# Computed formation energy, mean nearest-neighbour distance, longitudinal speed of sound and elastic constant C13 for crystals of space group P-4m2

Below are 18 crystals of space group P-4m2 with their formation energy, mean nearest-neighbour distance, longitudinal speed of sound and elastic constant C13, each calculated with LDA using SIESTA.

| crystal | formation energy (eV/atom) | mean nearest-neighbour distance (Å) | longitudinal speed of sound (km/s) | C13 (GPa) |
|---|---|---|---|---|
| B2PN | -0.624 | 1.7192 | 12.804 | 119.84 |
| CdCuO2 | -0.979 | 2.0020 | 5.104 | 90.80 |
| GaInN2 | -0.614 | 2.0054 | 6.160 | 133.94 |
| ZnCdO2 | -1.448 | 2.0111 | 5.111 | 133.00 |
| GePbC2 | 1.103 | 2.0749 | 5.484 | 87.02 |
| Pd2NCl | -0.167 | 2.0990 | 4.626 | 114.91 |
| Ge3C | 0.564 | 2.1580 | 5.810 | 63.26 |
| SnPbC2 | 1.205 | 2.2090 | 4.940 | 78.30 |
| LiAgPbN2 | 0.344 | 2.2566 | 4.216 | 61.59 |
| Al2AsP | -0.547 | 2.3883 | 6.676 | 60.05 |
| AlInAs2 | -0.358 | 2.5023 | 4.839 | 52.09 |
| Ga2SbAs | -0.197 | 2.5165 | 4.462 | 44.13 |
| Al2SbAs | -0.297 | 2.5230 | 5.231 | 48.34 |
| In3CuP2Te2 | -0.151 | 2.5399 | 4.197 | 51.78 |
| Al2BiAs | -0.155 | 2.5514 | 4.335 | 43.17 |
| In3AuP2Te2 | -0.088 | 2.6062 | 3.774 | 55.00 |
| In2BiP | -0.004 | 2.6605 | 3.483 | 40.54 |
| In2BiSb | -0.021 | 2.8361 | 3.200 | 34.82 |

The longitudinal speed of sound spans from 3.200 km/s for In2BiSb to 12.804 km/s for B2PN. In general, crystals with a higher longitudinal speed of sound have a smaller mean nearest-neighbour distance, although the relation is only approximate. The trend does not hold for Al2AsP and CdCuO2. With 6.676 km/s against 5.104 km/s, Al2AsP has the higher longitudinal speed of sound, and still its mean nearest-neighbour distance, at 2.3883 Å, is larger than that of CdCuO2, at 2.0020 Å. Taking only the 4 crystals that contain nitrogen, the mean longitudinal speed of sound is 6.952 km/s. The remaining crystals average 4.760 km/s.